**A look at crystals that contain fluorine through their density and static permittivity**

What follows is a table of 14 crystals that contain fluorine. For each, the density and static permittivity come from calculations with LDA, carried out in Quantum ESPRESSO 7.5. The volumes from LDA are usually somewhat smaller than measured values, so the densities it gives are somewhat too high.

<table>
<tr><th>crystal</th><th>density (g/cm³)</th><th>static relative permittivity</th></tr>
<tr><td>K2SiF6 (Fm-3m)</td><td>3.112</td><td>4.89</td></tr>
<tr><td>KHF2 (I4/mcm)</td><td>2.686</td><td>5.18</td></tr>
<tr><td>MgF2 (rutile)</td><td>3.307</td><td>5.18</td></tr>
<tr><td>CsBiF6 (R-3)</td><td>5.703</td><td>5.45</td></tr>
<tr><td>RbF (rock salt)</td><td>4.257</td><td>6.13</td></tr>
<tr><td>SrHF (half-Heusler)</td><td>3.909</td><td>7.69</td></tr>
<tr><td>CaHF (half-Heusler)</td><td>2.676</td><td>8.17</td></tr>
<tr><td>BaCd3F8 (Pm-3m)</td><td>6.235</td><td>8.66</td></tr>
<tr><td>BaHF (half-Heusler)</td><td>4.599</td><td>8.75</td></tr>
<tr><td>CaClF (P4/nmm)</td><td>3.313</td><td>9.38</td></tr>
<tr><td>MgHF (half-Heusler)</td><td>2.663</td><td>10.54</td></tr>
<tr><td>BaCaCl2F2 (P4mm)</td><td>4.212</td><td>11.14</td></tr>
<tr><td>BaClF (half-Heusler)</td><td>4.212</td><td>12.99</td></tr>
<tr><td>CaClF (half-Heusler)</td><td>2.879</td><td>13.98</td></tr>
</table>

No crystal here exceeds BaCd3F8 in density, which reaches 6.235 g/cm³, and none falls below MgHF, at 2.663 g/cm³. Knowing the static permittivity of a crystal here tells us little about its density. Along MgHF 2.663 g/cm³, CaHF 2.676 g/cm³, SrHF 3.909 g/cm³, BaHF 4.599 g/cm³, which differ only in one element taken from successive rows of the same group, the density increases throughout. The 4 crystals that contain barium have a mean density of 4.814 g/cm³, while the rest average 3.450 g/cm³.